Table of volume per atom and band gap, crystals of space group P-3m1 that contain selenium

For 10 crystals of space group P-3m1 that contain selenium, volume per atom and band gap were calculated with r2SCAN, using VASP. The results are tabulated below. The mass column is derived from the formula alone.

```
crystal,volume per atom (Å³),band gap (eV),mean atomic mass (u)
La2SeO2,20.75,2.763,78
Sr3SeS2,28.72,2.719,68
Ca3SeS2,24.19,2.575,44
Ba3SeS2,34.25,2.451,93
Mg2PbSe3,23.35,1.431,82
BaAg2Se2,26.91,1.006,102
CdPb2Se3,27.21,0.745,127
Cd2PbSe3,25.05,0.423,111
W2MoSe9,29.74,0.000,98
Bi2Se,31.67,0.000,166
```

No monotonic trend in band gap down the group: Ca3SeS2 2.575 eV, Sr3SeS2 2.719 eV, Ba3SeS2 2.451 eV. As a rule, the mean atomic mass is lower in crystals whose band gap is larger.

Compare CdPb2Se3 and W2MoSe9: band gap is 0.745 eV and 0.000 eV, mean atomic mass is 127 u and 98 u. So CdPb2Se3 has the larger band gap but the higher mean atomic mass. La2SeO2 is also an exception: it has the larger band gap (2.763 eV against 2.575 eV for Ca3SeS2), yet its mean atomic mass is higher, at 78 u against 44 u. The 3 crystals that contain sulfur have a mean band gap of 2.582 eV. The others average 0.910 eV.